**Debye temperature and longitudinal speed of sound for a set of crystals that contain oxygen**

We calculated the Debye temperature and longitudinal speed of sound of 10 crystals that contain oxygen with PBEsol, using VASP. The results are collected in the table.

```
crystal            structure  elastic Debye temperature (K)  longitudinal speed of sound (km/s)
CaTiO3      cubic perovskite                          776.9                                 9.2
TiSi2SnO8               Immm                          810.1                                 9.2
BaCaAlRuO6             F-43m                          613.7                                 7.3
LiTaO3                P6_322                          596.3                                 6.6
Ir3RuO8                 Cmmm                          476.8                                 6.4
Sr2HfTaO6             P4/mmm                          473.2                                 6.3
CaMg2CdO4                 Cm                          376.5                                 6.0
Ba3CdO4                Pm-3m                          298.3                                 4.5
BaGeO3                  Amm2                          314.9                                 4.3
Sr4Te3O                Pm-3m                          235.1                                 3.9
```

Crystals with a higher Debye temperature mostly have a higher longitudinal speed of sound as well. The tendency does not hold for BaGeO3 and Ba3CdO4. With 314.9 K against 298.3 K, BaGeO3 has the higher Debye temperature, but with 4.3 km/s against 4.5 km/s, its longitudinal speed of sound is lower. Averaged over the 3 crystals that contain calcium, the longitudinal speed of sound is 7.5 km/s. The remaining crystals give a mean of 5.9 km/s.